For 7 crystals that contain carbon, the elastic constant C12, density and shear modulus were calculated with PET-MAD-S 1.6 in UPET, and the results are collected below.

| crystal | C12 (GPa) | density (g/cm³) | shear modulus (GPa) |
|---|---|---|---|
| Li6SeC (P-6m2) | 38.54 | 2.068 | 18.37 |
| Si2Sn3C3 (P3m1) | 64.94 | 5.588 | 59.65 |
| TiSiC2 (R3m) | 94.43 | 3.555 | 99.54 |
| Nb4C3N (Pm-3m) | 101.22 | 7.756 | 114.97 |
| HfTaC2 (P4/mmm) | 205.18 | 13.609 | 158.61 |
| Ti2V2WC5 (R3m) | 127.15 | 7.522 | 170.48 |
| Ti3TaC4 (Pm-3m) | 100.08 | 7.384 | 176.43 |

The highest shear modulus belongs to Ti3TaC4 (176.43 GPa) and the lowest to Li6SeC (18.37 GPa). Crystals with a higher elastic constant C12 tend to have a higher shear modulus as well. Not every pair fits, however. Compared with Ti3TaC4, HfTaC2 has the higher elastic constant C12, 205.18 GPa against 100.08 GPa, and still its shear modulus of 158.61 GPa is lower than the 176.43 GPa of Ti3TaC4. A mean shear modulus of 148.82 GPa belongs to the 3 crystals that contain titanium, and one of 87.90 GPa to all the others.